Crystals that contain vanadium: density and degree of spin polarisation near the Fermi level

This table gives density and degree of spin polarisation near the Fermi level for 15 crystals that contain vanadium. Calculations done in the unnamed code at the LDA level.

```
crystal    structure  density (g/cm³)  degree of spin polarisation (%)
BaVS3       P6_3/mmc              4.7                               75
ErV2CoH6        Amm2              7.5                               63
VTe2       CdI2 type              7.4                                0
TiVO3            R3c              5.1                               58
TaVO4           Cmmm              7.8                               85
VAlO3            R3c              4.7                              100
NbVO4           Cmmm              5.5                               72
YV2CoH6         Amm2              5.6                                6
HfVO4          P-4m2              8.4                               97
VPt3      Cu3Au type             18.6                               73
TiVO4           Cmmm              4.6                               81
La2TiVO6       Fm-3m              6.9                               20
Ti3V3C4         P3m1              5.3                               15
V3Fe3Co2       P-4m2              8.3                               11
SrVNiAs2       I-4m2              6.3                               56
```

Largest value of degree of spin polarisation near the Fermi level is for VAlO3 (100 %). Smallest is for VTe2 (0 %). Density and degree of spin polarisation near the Fermi level do not follow each other here in any clear way. Close in density, not in degree of spin polarisation near the Fermi level. HfVO4: 8.4 g/cm³ and 97 %. V3Fe3Co2: 8.3 g/cm³ and 11 %.